For 17 crystals of space group Pm that contain phosphorus, the volume per atom, band gap and formation energy were calculated with PBE, using the unnamed plane-wave code. The table collects the results.

\begin{tabular}{lrrr}
\hline
crystal & volume per atom (Å³) & band gap (eV) & formation energy (eV/atom) \\
\hline
Al2In2BiSbP2 & 28.589 & 0.0 & -0.087 \\
FeMoBiP & 17.019 & 0.0 & 0.045 \\
TaNb3P4 & 17.227 & 0.0 & -0.400 \\
AlGaPN & 15.733 & 0.0 & -0.415 \\
FeMoSbP & 15.732 & 0.0 & -0.148 \\
NbCrW2AsP & 15.326 & 0.0 & -0.153 \\
Ga4SbAsP2 & 23.791 & 0.0 & -0.279 \\
SiGe5P8 & 23.322 & 0.0 & 0.191 \\
Si5GeP8 & 20.694 & 0.0 & 0.022 \\
In4SbAsP2 & 29.655 & 0.0 & -0.167 \\
AlGa3SbAsP2 & 23.637 & 0.2 & -0.319 \\
Al4SbAsP2 & 23.661 & 0.7 & -0.421 \\
AlInAsP & 24.809 & 0.9 & -0.383 \\
AlGa2InP4 & 22.202 & 1.1 & -0.412 \\
ZrAsPS6 & 27.225 & 1.2 & -0.572 \\
Al12Sb2As9P & 24.269 & 1.2 & -0.430 \\
Al7Ga2InP10 & 21.377 & 1.5 & -0.547 \\
\hline
\end{tabular}

SiGe5P8 has the highest formation energy in the table, 0.191 eV/atom, and ZrAsPS6 has the lowest, at -0.572 eV/atom. In general, the band gap is smaller where the formation energy is higher, though not in every case. Compare AlGa3SbAsP2 with AlGaPN: a higher formation energy for AlGa3SbAsP2 (-0.319 eV/atom against -0.415 eV/atom) comes with a larger band gap (0.2 eV against 0.0 eV). The series Al4SbAsP2 -0.421 eV/atom, Ga4SbAsP2 -0.279 eV/atom, In4SbAsP2 -0.167 eV/atom replaces one element by the next one down its group. The formation energy increases at every step. Among the 8 crystals that contain aluminium, the mean formation energy is -0.377 eV/atom. The other crystals give a mean of -0.162 eV/atom.